We calculated the density of states near the Fermi level and Fermi velocity of 10 crystals that contain silicon with LDA, using Quantum ESPRESSO, and collected the results in the table below. The crystal structures were relaxed beforehand with PBEsol. Unlike the other columns, the mean atomic mass needs no calculation. The formula gives it.

| crystal | structure | DOS within 0.2 eV of the Fermi level (states/eV per atom) | mean atomic mass (u) | mean Fermi velocity (×10⁵ m/s) |
|---|---|---|---|---|
| TiSiSnC | Pmm2 | 1.0 | 51.67 | 2.19 |
| CoRuSiGe | P4mm | 0.7 | 65.18 | 2.44 |
| VMn2Si | Heusler | 0.8 | 47.23 | 2.47 |
| NbSiC2 | P3m1 | 0.6 | 36.25 | 3.04 |
| TiSi2 | fluorite | 1.1 | 34.68 | 3.33 |
| NiPtSi2 | P4mm | 0.3 | 77.49 | 5.78 |
| TiSi2 | Immm | 0.5 | 34.68 | 5.82 |
| CoSi2 | I4/mmm | 0.4 | 38.37 | 5.88 |
| CoSi2 | fluorite | 0.3 | 38.37 | 7.53 |
| InSi | I-4m2 | 0.5 | 71.45 | 10.47 |

The highest Fermi velocity belongs to InSi (10.47 ×10⁵ m/s), the lowest Fermi velocity to TiSiSnC (2.19 ×10⁵ m/s). Ordering the crystals by rising Fermi velocity puts them roughly in order of falling density of states near the Fermi level. The tendency does not hold for TiSi2 (fluorite) and CoRuSiGe. With 3.33 ×10⁵ m/s, TiSi2 (fluorite) has a higher Fermi velocity than CoRuSiGe (2.44 ×10⁵ m/s), while its density of states near the Fermi level, 1.1 states/eV per atom, is higher than that of CoRuSiGe (0.7 states/eV per atom). Likewise, InSi has a higher Fermi velocity than NiPtSi2, at 10.47 ×10⁵ m/s against 5.78 ×10⁵ m/s, and still a higher density of states near the Fermi level, at 0.5 states/eV per atom against 0.3 states/eV per atom.